### Calculated formation energy, band gap and mean nearest-neighbour distance for a set of crystals that contain sulfur

Tabulated are calculated formation energy, band gap and mean nearest-neighbour distance (TM, VASP 6.6.1) for 15 crystals that contain sulfur.

```
crystal             formation energy (eV/atom)  band gap (eV)  mean nearest-neighbour distance (Å)
Ag2HgSnSe2S2 (Cm)                        −0.17           0.00                               2.4987
HgS (wurtzite)                           −0.12           0.00                               2.5616
SrBiAsS6 (P312)                          −0.39           0.15                               2.4590
In2Se2S (Cm)                             −0.54           0.43                               2.5354
Ga2CuPSeS (C222_1)                       −0.43           0.55                               2.3183
Ga2CuPS2 (I-4m2)                         −0.48           0.59                               2.3027
Zn2InCuS4 (I-42m)                        −0.62           0.95                               2.3239
SrMnSO6 (P312)                           −1.86           1.33                               1.7937
Al2Se2S (Cm)                             −0.90           1.39                               2.3235
Al4SeC2S (I-4)                           −0.50           1.46                               2.0716
LiInS2 (R-3m)                            −1.03           1.91                               2.6291
ZnS (zinc blende)                        −0.78           2.32                               2.3241
ZnS (P6_3mc)                             −0.78           2.33                               2.3206
ZnS (wurtzite)                           −0.77           2.38                               2.3264
SiS2 (I-42d)                             −0.75           3.01                               2.1356
```

Crystals with a higher formation energy mostly have a smaller band gap. Compared with SrMnSO6, SiS2 has a higher formation energy, −0.75 eV/atom against −1.86 eV/atom, but a larger band gap, 3.01 eV against 1.33 eV. Extremes of formation energy: HgS at −0.12 eV/atom and SrMnSO6 at −1.86 eV/atom.